I ran r2SCAN+rVV10 calculations in the unnamed code for 14 crystals that contain palladium, and the table collects the resulting maximum atomic spin moments. All structures were first relaxed with PBE, and the calculations start from those. The mean atomic mass is not a result of the calculations. I read it off the formula.

| crystal | structure | mean atomic mass (u) | max. spin moment of an atom (μB) |
|---|---|---|---|
| Co2PdPt | P4mm | 104.84 | 2.221 |
| Co5AgPd | P2_1/m | 72.71 | 2.040 |
| Fe2Co2Ni2PdPt | R3m | 81.06 | 3.065 |
| CoNiPdPt | Pmmm | 104.78 | 2.293 |
| Fe3CoNiPd | Amm2 | 65.26 | 3.134 |
| Co5Pd2 | R-3m | 72.50 | 2.063 |
| Fe5Co2Pd3 | P4/mmm | 71.64 | 3.323 |
| MnFe2Co2NiPdPt | R3m | 80.59 | 3.631 |
| FeNiPdPt | Pmmm | 104.01 | 3.496 |
| La4NiPdO8 | C2/m | 60.62 | 1.549 |
| Co2PdPt | Pmmm | 104.84 | 2.210 |
| Fe5CoPd3Rh | P4mm | 76.03 | 3.339 |
| Mn2Fe2Co2PdPt | R3m | 80.12 | 3.654 |
| Fe5Pd3Rh2 | P4/mmm | 80.43 | 3.305 |

Mn2Fe2Co2PdPt has the largest maximum atomic spin moment here (3.654 μB), while La4NiPdO8 sits at the other end with 1.549 μB. I looked for a link between the mean atomic mass and the maximum atomic spin moment in these crystals and did not find a clear one. Splitting the table in two, I get a mean maximum atomic spin moment of 3.368 μB for the 8 crystals that contain iron and of 2.063 μB for the rest.